**Crystals of three elements: mean nearest-neighbour distance and density**

The following table gives the mean nearest-neighbour distance and density of 15 crystals of three elements. The values are results of PET-OMat-S calculations carried out in UPET 0.3.1. Only the mean atomic mass is not a computed value. It is given by the formula of each crystal.

| crystal | structure | mean nearest-neighbour distance (Å) | mean atomic mass (u) | density (g/cm³) |
|---|---|---|---|---|
| LiAg2H6 | P321 | 1.84 | 25.4 | 4.60 |
| Al7InN8 | P4/mmm | 2.00 | 26.0 | 4.72 |
| FeTeO4 | Cmmm | 1.98 | 41.2 | 5.70 |
| CoNi3Si2 | P2_1/m | 2.31 | 48.5 | 7.41 |
| B4Sb3P | Amm2 | 2.12 | 54.9 | 5.49 |
| AlBiO3 | P6_3/mmc | 1.98 | 56.8 | 7.17 |
| MnCoNi2 | C2/m | 2.48 | 57.8 | 8.47 |
| RuPbO3 | R3m | 2.09 | 71.3 | 9.23 |
| FeCo2Pd2 | R3m | 2.54 | 77.3 | 9.85 |
| CuSbSe2 | R3m | 2.52 | 85.8 | 5.36 |
| Lu2Ga8Pd | P4/mmm | 2.79 | 92.2 | 8.20 |
| NiRu6Mo3 | P3m1 | 2.65 | 95.3 | 11.16 |
| AgSbSe2 | P4/mmm | 2.87 | 96.9 | 6.68 |
| TlCuSe2 | I-42d | 2.51 | 106.5 | 6.66 |
| AlIn5Sb6 | P3m1 | 2.83 | 111.0 | 5.20 |

The mean nearest-neighbour distance ranges from 1.84 Å for LiAg2H6 to 2.87 Å for AgSbSe2. On the whole, the mean atomic mass is higher where the mean nearest-neighbour distance is larger. A departure from this is found for Lu2Ga8Pd and TlCuSe2. Although the mean nearest-neighbour distance of Lu2Ga8Pd is larger (2.79 Å versus 2.51 Å), its mean atomic mass is lower (92.2 u versus 106.5 u). With nearly equal mean nearest-neighbour distance, 2.48 Å for MnCoNi2 and 2.51 Å for TlCuSe2, the two crystals differ clearly in mean atomic mass: 57.8 u against 106.5 u.